Calculated with PBE in CP2K, the densities of states near the Fermi level of 10 crystals that contain gold are collected in the table below. Prior to the calculations, each structure was relaxed with LDA. Unlike the other columns, the mean atomic mass is taken from the formula rather than calculated.

```
crystal             DOS within 0.2 eV of the Fermi level (states/eV per atom)  mean atomic mass (u)
AgAuSn2 (P-3m1)                                                         0.342                 135.6
LiCdCo4Au2 (Pmmm)                                                       0.971                  93.6
Ga3Au2Ir2Sn3 (Pm)                                                       0.277                 134.4
InAu3 (Pmmn)                                                            0.304                 176.4
Au3Pt4 (R3m)                                                            0.930                 195.9
LiCdAu2Pd4 (Pmmm)                                                       0.409                 117.4
Mn6ZnAuN2 (P4/mmm)                                                      0.709                  62.0
Ag3Au (C2/m)                                                            0.243                 130.1
LiCdAu2Rh4 (Pmmm)                                                       1.431                 115.6
Al3Ga3Au2Ir2 (Pm)                                                       0.209                 106.8
```

Of all entries, LiCdAu2Rh4 has the highest density of states near the Fermi level at 1.431 states/eV per atom, while Al3Ga3Au2Ir2 has the lowest at 0.209 states/eV per atom. Across these crystals, mean atomic mass shows no clear dependence on density of states near the Fermi level. The 3 crystals that contain cadmium have a mean density of states near the Fermi level of 0.937 states/eV per atom. The others average 0.431 states/eV per atom.

As a caveat, a calculation of this type cannot confirm that all of these crystals can be made. Some are known only on paper.